This covers 18 films with (010) faces. The band gap, electron affinity and ionisation energy in the table were all obtained from MS2 calculations in VASP 6.6.1. Before these calculations, the structures had been relaxed with PBEsol, which is another method.

| crystal | crystal structure | film | band gap (eV) | electron affinity (eV) | ionisation energy (eV) |
|---|---|---|---|---|---|
| SiGeO4(010) | Cmmm | 6.1 Å | 2.85 | 5.4 | 8.2 |
| SnSiO4(010) | Cmmm | 12.9 Å | 1.78 | 5.7 | 7.4 |
| ZrHfO4(010) | P2_1/m | 3.4 Å | 4.60 | 2.8 | 7.4 |
| HfSiO4(010) | Cmmm | 16.3 Å | 1.63 | 5.6 | 7.2 |
| B4PN3(010) | Cm | 4.1 Å | 1.95 | 4.3 | 6.3 |
| K4SeC4S3N4(010) | – | 13 Å, Se at the surface | 4.48 | 1.6 | 6.1 |
| MgZn2SnO4(010) | – | 11 Å, Sn at the surface | 2.07 | 3.5 | 5.6 |
| Al2GaIn3As3P3(010) | Cm | 18.4 Å | 1.29 | 4.1 | 5.4 |
| Al6SbAs3P2(010) | Cm | 18.1 Å | 0.96 | 4.4 | 5.4 |
| Al2In3As4N(010) | R3m | 8.1 Å | 0.92 | 4.4 | 5.3 |
| MgZnO2(010) | – | 11 Å, Mg at the surface | 1.80 | 3.4 | 5.2 |
| SnS(010) | Pnma | 6.0 Å | 0.68 | 4.3 | 5.0 |
| Si3Ge2Sn(010) | Imm2 | 8.1 Å, H-capped | 1.23 | 3.5 | 4.7 |
| SnPb5Se6(010) | C2/m | 12.9 Å | 0.64 | 3.7 | 4.3 |
| NaHO(010) | P2_1/m | 10.1 Å | 2.93 | 1.3 | 4.2 |
| ScInCu2O4(010) | C2/m | 8.1 Å | 0.76 | 3.5 | 4.2 |
| Li2MnO2F(010) | Cc | 4.4 Å | 0.26 | 3.6 | 3.8 |
| GePbSeS(010) | Pmn2_1 | 11.5 Å | 0.77 | 2.8 | 3.6 |

The highest ionisation energy here belongs to SiGeO4(010), at 8.2 eV. The lowest ionisation energy belongs to GePbSeS(010), at 3.6 eV. As a rule, a higher ionisation energy goes along with a larger band gap in this table, though it doesn't hold for every pair. Al2GaIn3As3P3(010) doesn't fit that tendency. Its ionisation energy is higher than that of NaHO(010) (5.4 eV against 4.2 eV), yet its band gap is smaller (1.29 eV against 2.93 eV). A further case is SnSiO4(010) versus K4SeC4S3N4(010): with 7.4 eV against 6.1 eV, SnSiO4(010) has a higher ionisation energy, but with 1.78 eV against 4.48 eV, its band gap is smaller.